**Computed maximum shift of a host atom and maximum gap near the Fermi level for point defects in crystals that contain tellurium**

For 9 point defects in crystals that contain tellurium, the table gives the maximum shift of a host atom and maximum gap near the Fermi level as calculated with r2SCAN in the unnamed plane-wave code.

```
crystal,crystal structure,defect,max. shift of a host atom (Å),max. gap near the Fermi level (eV)
MgZn5Te3S3,Pm,"Te vacancy (site 2 of 3), cell of 23 atoms",0.818,1.582
Zn5Te3S2,R3m,"Zn-on-Te antisite (site 3 of 3), cell of 30 atoms",0.787,0.794
BaTe,CsCl type,"Te interstitial, cell of 33 atoms",0.800,0.763
ScSbTe2Se,–,"Se-on-Sb antisite, sheet, cell of 35 atoms",0.265,0.695
Cd3Hg3Te5S,Cm,"Cd interstitial, cell of 37 atoms",3.066,0.497
Zn7TeSe2S4,R3m,"S vacancy (site 3 of 4), cell of 41 atoms",0.696,0.466
Sn3Te2S,P-3m1,"Sn vacancy (next to 3 S and 3 Te), cell of 23 atoms",0.385,0.363
GeSn4Te5,R-3m,"O interstitial, cell of 31 atoms",0.537,0.362
Zn3CdHg3Te7,R3m,"Hg-on-Zn antisite (site 3 of 3), cell of 42 atoms",0.152,0.296
```

The data show a broad trend in which the maximum gap near the Fermi level is larger where the maximum shift of a host atom is larger. The tendency does not hold for the Cd interstitial in Cd3Hg3Te5S and the Zn-on-Te antisite in Zn5Te3S2. With a maximum shift of a host atom of 3.066 Å, the Cd interstitial in Cd3Hg3Te5S exceeds the Zn-on-Te antisite in Zn5Te3S2 (0.787 Å) in this respect, but its maximum gap near the Fermi level of 0.497 eV is smaller than that of the Zn-on-Te antisite in Zn5Te3S2, which is 0.794 eV. The largest maximum gap near the Fermi level belongs to the Te vacancy in MgZn5Te3S3, with 1.582 eV. At the other end, the maximum gap near the Fermi level of the Hg-on-Zn antisite in Zn3CdHg3Te7 is smallest, with 0.296 eV.